In the table below are the densities of states near the Fermi level of 10 crystals that contain indium. These values were not taken from elsewhere but calculated by us with revTPSS in VASP. The geometries entering these calculations come from an earlier relaxation with PBE. No calculation stands behind the mean atomic mass, which we obtained from the formula of each crystal.

| crystal | mean atomic mass (u) | DOS within 0.2 eV of the Fermi level (states/eV per atom) |
|---|---|---|
| InNi4Ge (P-6m2) | 70.4 | 0.62 |
| InNi4Si (P-6m2) | 62.9 | 0.60 |
| SrInBi (P6_3/mmc) | 137.1 | 0.50 |
| AlIn2AuSb4 (P-4m2) | 117.6 | 0.44 |
| BaHfInSi2 (Cmmm) | 97.4 | 0.40 |
| Zn3In (Pmm2) | 77.7 | 0.34 |
| Li4InGe (P-6m2) | 35.9 | 0.32 |
| NaInO (P4/mmm) | 51.3 | 0.22 |
| SrIn2 (P6_3/mmc) | 105.8 | 0.17 |
| GaInSbP (R3m) | 84.3 | 0.15 |

The highest density of states near the Fermi level in the table belongs to InNi4Ge (0.62 states/eV per atom), and the lowest to GaInSbP (0.15 states/eV per atom). The density of states near the Fermi level and the mean atomic mass do not appear to be connected in any clear way for these crystals.